Here are the band gaps of 8 crystals that contain magnesium, as obtained from HSE06@PBE calculations with GPAW. These runs start from structures that had already been relaxed with r2SCAN. The mean atomic mass is not a calculated result. It follows directly from the chemical formula. Whether every one of these crystals can actually be made is not something these calculations tell you. Some are known only on paper.

| crystal | structure | band gap (eV) | mean atomic mass (u) |
|---|---|---|---|
| MgCdTe2 | P3m1 | 2.04 | 98.0 |
| Mg3Sb2 | Pn-3m | 0.93 | 63.3 |
| MgCdGe2O4 | Pm | 1.97 | 43.2 |
| CaMg2ZnCd2O6 | Cm | 2.75 | 39.6 |
| MgZn4O5 | Cm | 2.90 | 36.6 |
| MgZnMo2O8 | P2 | 4.21 | 34.1 |
| MgZnSiO4 | C2/m | 5.32 | 26.0 |
| Na2MgSiO4 | C222_1 | 5.49 | 20.3 |

The band gap and the mean atomic mass tend to move in opposite directions in this table. Compare MgCdTe2 with Mg3Sb2: at 2.04 eV against 0.93 eV, the band gap of MgCdTe2 is larger, while its mean atomic mass of 98.0 u is higher than the 63.3 u of Mg3Sb2.